**Ionisation energy, surface energy, band gap and electron affinity of films with (11-20) faces**

For 11 films with (11-20) faces we calculated the ionisation energy, surface energy, band gap and electron affinity with PBE in VASP, and the results are gathered in the table below.

| crystal | crystal structure | film | ionisation energy (eV) | surface energy (J/m²) | band gap (eV) | electron affinity (eV) |
|---|---|---|---|---|---|---|
| InGaZnO4(11-20) | R3m | 6.7 Å | 6.34 | 0.93 | 1.5 | 4.840 |
| CdHgTeS(11-20) | R3m | 8.9 Å | 5.42 | 0.10 | 1.0 | 4.436 |
| InP(11-20) | wurtzite | 6.3 Å | 5.48 | 0.56 | 1.3 | 4.167 |
| GaAlAs2(11-20) | R3m | 12.2 Å | 5.11 | 0.65 | 1.0 | 4.117 |
| GaAlN2(11-20) | R3m | 6.3 Å | 5.73 | 1.93 | 1.9 | 3.802 |
| MgHg2SeS2(11-20) | P3m1 | 4.3 Å | 5.93 | 0.12 | 2.1 | 3.781 |
| Cd2TeSe(11-20) | R3m | 4.5 Å | 5.59 | 0.17 | 1.9 | 3.680 |
| Pb4TeSeS2(11-20) | R3m | 8.8 Å | 4.73 | 0.22 | 1.3 | 3.463 |
| TaGaC2(11-20) | R3m | 3.4 Å | 4.21 | 1.71 | 0.8 | 3.391 |
| Y2ScInN4(11-20) | R-3m | 6.8 Å | 3.59 | 1.82 | 1.0 | 2.571 |
| LuF3(11-20) | P-3m1 | 3.9 Å | 9.73 | 0.14 | 7.5 | 2.199 |

The largest band gap in the table belongs to LuF3(11-20) (7.5 eV), and the smallest to TaGaC2(11-20) (0.8 eV). There is a general tendency for the ionisation energy to be higher in crystals whose band gap is larger, with some exceptions. The tendency does not hold for Pb4TeSeS2(11-20) and CdHgTeS(11-20). Although the band gap of Pb4TeSeS2(11-20) is larger (1.3 eV against 1.0 eV), its ionisation energy is lower than that of CdHgTeS(11-20) (4.73 eV against 5.42 eV).